Here the calculated mean nearest-neighbour distance and density are shown for 9 crystals of three elements. The values come from optB86b-vdW calculations carried out in VASP.

| crystal | structure | mean nearest-neighbour distance (Å) | density (g/cm³) |
|---|---|---|---|
| Ta2W3C5 | P-6m2 | 2.210 | 14.9 |
| Ta2NbN3 | Amm2 | 2.223 | 12.6 |
| Ru4GeB | P4mm | 2.273 | 10.2 |
| WTeSe | P6_3mc | 2.615 | 9.4 |
| Hg5Se3S2 | I-4m2 | 2.627 | 7.6 |
| HfPtS4 | P2/m | 2.451 | 6.8 |
| ZnHgSe2 | R3m | 2.522 | 6.7 |
| Ga2Ge2Te5 | P-3m1 | 2.845 | 6.3 |
| In3TlS4 | I-42m | 2.714 | 5.6 |

The mean nearest-neighbour distance mostly runs against the density, so that a higher density tends to come with a smaller mean nearest-neighbour distance. This does not hold for WTeSe and HfPtS4. Although WTeSe has the higher density of the two (9.4 g/cm³ against 6.8 g/cm³), its mean nearest-neighbour distance is larger, at 2.615 Å against 2.451 Å.

Likewise, Hg5Se3S2 has a higher density than ZnHgSe2 (7.6 g/cm³ and 6.7 g/cm³), while its mean nearest-neighbour distance is larger than that of ZnHgSe2 (2.627 Å and 2.522 Å). The mean nearest-neighbour distance ranges from 2.210 Å for Ta2W3C5 to 2.845 Å for Ga2Ge2Te5.